# The change in volume per atom, distance to the site's neighbours and density of states near the Fermi level of antimony-doped crystals that contain nickel

The table below lists the change in volume per atom, distance to the site's neighbours and density of states near the Fermi level of 9 antimony-doped crystals that contain nickel, as calculated with r2SCAN in VASP 6.6.1.

| crystal | crystal structure | defect | change in volume (%) | mean distance to neighbours (Å) | DOS within 0.4 eV of the Fermi level (states/eV per atom) |
|---|---|---|---|---|---|
| CoNi3Si8 | I4/mmm | Sb-doped, cell of 24 atoms | 4.458 | 2.44 | 0.2 |
| Ni2MoSi3 | R3m | Sb-doped, cell of 24 atoms | 3.500 | 2.44 | 0.5 |
| Co2NiS4 | spinel | Sb-doped, cell of 28 atoms | 5.688 | 2.46 | 0.4 |
| NiPdSi | P-62m | Sb-doped, cell of 27 atoms | 3.319 | 2.50 | 0.2 |
| CoNi3Si2 | Pmc2_1 | Sb-doped, cell of 24 atoms | 3.980 | 2.51 | 0.5 |
| AlNi | CsCl type | Sb-doped, cell of 32 atoms | 2.086 | 2.54 | 0.4 |
| Ni3Si | Cu3Au type | Sb-doped, cell of 32 atoms | 2.636 | 2.55 | 0.6 |
| NiPt4Mo2Si5 | Pm | Sb-doped, cell of 24 atoms | 2.370 | 2.70 | 0.4 |
| ZrNiP2 | P4/nmm | Sb-doped, cell of 32 atoms | 2.321 | 2.76 | 0.5 |

By and large, the distance to the site's neighbours falls as the change in volume per atom rises in this table, so that a larger change in volume per atom usually means a smaller distance to the site's neighbours. An exception is Sb-doped NiPt4Mo2Si5: its change in volume per atom is larger than that of Sb-doped AlNi (2.370 % against 2.086 %), yet its distance to the site's neighbours is larger (2.70 Å against 2.54 Å).